For 10 crystals that contain tellurium I have computed the effective electron masses with GLLB-SC, using GPAW. The results are collected in the table below. The geometries come from an earlier relaxation with PBE. Unlike the other columns, the mean atomic mass requires no calculation of the kind described here, since it is fixed by the formula.

```
crystal        structure  mean atomic mass (u)  electron mass (mₑ)
Zn3Te2S               Cm                 80.57               0.130
CdTe            wurtzite                120.00               0.080
SiGeTeS3              P1                 54.08               0.880
MgTe           rock salt                 75.95               0.259
Si2TeS3               C2                 46.66               0.556
Mg3Zn3TeSe3S2       P31m                 58.14               0.168
ZnTe              P6_3mc                 96.49               0.093
Li6TeO6              R-3                 20.40               0.889
Zn2Cd2TeSe3         Pmm2                 90.01               0.090
Ge2Sb2Te3Se2          Cm                103.28               0.232
```

The largest effective electron mass in the table belongs to Li6TeO6 and the smallest to CdTe. A larger effective electron mass goes, in most cases, with a lower mean atomic mass. A counterexample: Ge2Sb2Te3Se2 (effective electron mass 0.232 mₑ, mean atomic mass 103.28 u) and Zn3Te2S (effective electron mass 0.130 mₑ, mean atomic mass 80.57 u). The effective electron mass of Ge2Sb2Te3Se2 is larger, yet its mean atomic mass is higher. Averaged over the 4 crystals that contain zinc, the effective electron mass is 0.120 mₑ. For the remaining crystals the mean is 0.483 mₑ.